Outward shift of the neighbours, defect formation energy and gap between filled and empty levels for a set of point defects in crystals that contain silicon

We calculated the outward shift of the neighbours, defect formation energy and gap between filled and empty levels of 13 point defects in crystals that contain silicon. The method was PBEsol, and the program was Quantum ESPRESSO. The results fill the table below.

```
crystal   crystal structure                                                                      defect  mean outward shift of neighbours (Å)  defect formation energy (eV)  gap between filled and empty levels (eV)
Si2CO6                   C2                                          Si-on-C antisite, cell of 36 atoms                                   0.2                        -5.119                                     6.092
SiO2                   Ima2                                   O vacancy (site 3 of 3), cell of 35 atoms                                  -0.3                         5.375                                     5.315
Si3Ge3N8                 R3                                         Ge-on-Si antisite, cell of 28 atoms                                   0.1                         2.327                                     2.954
SiGe5N8                  Pm                           Si-on-Ge antisite (site 1 of 5), cell of 28 atoms                                  -0.1                        -2.459                                     2.526
Si5SnC6                P31m                            C-on-Si antisite (site 2 of 2), cell of 36 atoms                                  -0.2                         3.202                                     2.179
Si5GeN8                  Pm                                   N vacancy (site 2 of 8), cell of 27 atoms                                  -0.1                         5.274                                     0.512
Si                      R-3                                  Si vacancy (site 1 of 2), cell of 31 atoms                                  -0.4                         2.506                                     0.000
Ge2SiN4                  Pm                                   N vacancy (site 6 of 8), cell of 27 atoms                                  -0.1                         2.624                                     0.000
Li2SiO3              Cmc2_1                                         Li-on-Si antisite, cell of 36 atoms                                   0.2                        10.175                                     0.000
Si3Ge4                  R3m                                  Si vacancy (site 5 of 6), cell of 41 atoms                                  -0.5                         2.490                                     0.000
ZnSiAs2          I2_12_12_1  Zn-on-Si antisite, −1% biaxial strain in the (100) plane, cell of 32 atoms                                   0.0                         0.998                                     0.000
Si5GeSn2               Pmm2           Ge-on-Si antisite (next to 1 Ge, 2 Si and 1 Sn), cell of 32 atoms                                   0.0                        -0.061                                     0.000
Si2GeN4              P2_1/m                                                Ge vacancy, cell of 27 atoms                                   0.1                         9.483                                     0.000
```

Does the outward shift of the neighbours follow the gap between filled and empty levels here? Not in any clear way. All defects here carry no charge. Their energies assume that atoms are exchanged with the pure elements.